The elastic constant C12, Debye temperature, elastic constant C13 and shear modulus of crystals of space group R3, as calculated

Listed below are 12 crystals of space group R3 with their elastic constant C12, Debye temperature, elastic constant C13 and shear modulus. All values were calculated with PBEsol in Quantum ESPRESSO 7.5.

```
crystal     C12 (GPa)  elastic Debye temperature (K)  C13 (GPa)  shear modulus (GPa)
Co3PtSi4       173.96                            469      171.4                   88
Co3PdSi4       156.55                            532      160.0                   93
Co4Si3Ge       147.49                            588      148.5                  116
ScAlGa2O6      176.89                            667      122.7                   96
ScAl5N6        149.04                            796      122.5                   95
ScAl3O6        172.48                            865      116.7                  120
Al2GaInO6      159.71                            657      115.8                  102
Al3InO6        161.53                            746      112.2                  116
MgZnSn2O6      136.75                            476       90.7                   64
NaLiTa2O6       46.91                            497       77.4                   82
NaLiTaNbO6      48.84                            501       64.8                   68
KHgAs3O6        26.47                            159       17.4                    7
```

The elastic constant C12 ranges from 26.47 GPa for KHgAs3O6 to 176.89 GPa for ScAlGa2O6. Where the elastic constant C12 is higher, the elastic constant C13 is mostly higher too. An exception is seen with Al3InO6 and Co4Si3Ge: Al3InO6 has the higher elastic constant C12 (161.53 GPa against 147.49 GPa), yet its elastic constant C13 (112.2 GPa) is lower than that of Co4Si3Ge (148.5 GPa). Another case of this kind is given by ScAl3O6 and Co3PdSi4. The elastic constant C12 of ScAl3O6 is higher, at 172.48 GPa against 156.55 GPa, but the elastic constant C13 of ScAl3O6 is lower, with 116.7 GPa compared with 160.0 GPa for Co3PdSi4. A mean elastic constant C12 of 163.93 GPa is found for the 5 crystals that contain aluminium, compared with 105.28 GPa for the rest.